### Calculated values of maximum atomic spin moment and maximum gap near the Fermi level for point defects in crystals that contain germanium

Using GPAW 26.7.0 with PBE+D3(BJ), the maximum atomic spin moment and maximum gap near the Fermi level were calculated for 10 point defects in crystals that contain germanium, and the table below presents them side by side. Before these calculations, the crystal structures had been relaxed with a different method, namely PBEsol.

| crystal | crystal structure | defect | max. spin moment of an atom (μB) | max. gap near the Fermi level (eV) |
|---|---|---|---|---|
| Ge3N4 | Fd-3m | 16.7% In | 0.076 | 1.343 |
| Si2GeO6 | C2 | 12.5% B | 0.151 | 4.416 |
| Si2GeN4 | Pm | C-doped, cell of 28 atoms | 0.233 | 2.485 |
| SiGeN2O | Cm | P-doped, cell of 30 atoms | 0.286 | 1.835 |
| SiGeO4 | P-42_1m | 12.5% N | 0.292 | 2.058 |
| Si3Ge3N8 | Pm | Ge vacancy (site 1 of 3), cell of 27 atoms | 0.340 | 2.639 |
| Ge2SiN4 | P2_1/m | Si vacancy, cell of 27 atoms | 0.350 | 2.105 |
| GeSn3O8 | Immm | Sn vacancy (site 2 of 2), cell of 23 atoms | 0.373 | 1.044 |
| SiGe5N8 | Pm | Ge vacancy (site 5 of 5), cell of 27 atoms | 0.375 | 1.742 |
| Si3GeO8 | C2 | Si vacancy (site 1 of 2), cell of 23 atoms | 0.559 | 2.865 |

The two ends of the table in maximum gap near the Fermi level are Si2GeO6 with 12.5% B, with 4.416 eV, and the Sn vacancy in GeSn3O8, with 1.044 eV, the former having the largest maximum gap near the Fermi level and the latter the smallest maximum gap near the Fermi level. Knowing the maximum atomic spin moment of a crystal in this table tells us little about its maximum gap near the Fermi level, since the two are not related in any evident way.